For 11 crystals that contain molybdenum, the band gap and effective hole mass were calculated with r2SCAN using VASP, and the results are collected below. Before the property calculations, each structure was relaxed with PBE+D3(BJ). The mean atomic mass was obtained from the formula of each crystal, not calculated.

```
crystal             band gap (eV)  hole mass (mₑ)  mean atomic mass (u)
Mo4SeS7 (P3m1)               0.72           0.899                 57.27
WMo3S8 (P-6m2)               0.88           0.686                 60.68
Mo2SeS3 (P3m1)               0.80           0.735                 61.18
Mo4Te2SeS5 (Pm)              0.42           0.865                 73.19
WMoSeS3 (Cm)                 0.94           0.686                 75.82
Mo4Te2Se3S3 (P3m1)           0.31           0.954                 81.01
MoSe2 (R3m)                  0.85           0.829                 84.63
Mo2TeSe3 (P-6m2)             0.31           1.043                 92.74
Mo2TeSe3 (P-3m1)             0.33           1.456                 92.74
WMoSe4 (Pmma)                0.87           0.841                 99.28
MoTeSe (P6_3mc)              0.66           0.993                100.84
```

Across the table, a larger band gap generally occurs with a smaller effective hole mass. The trend does not hold for WMoSe4 and Mo2SeS3, among others: WMoSe4 has the larger band gap of the two (0.87 eV against 0.80 eV) but a larger effective hole mass (0.841 mₑ against 0.735 mₑ). The mean band gap is 0.41 eV among the 5 crystals that contain tellurium and 0.84 eV among the rest.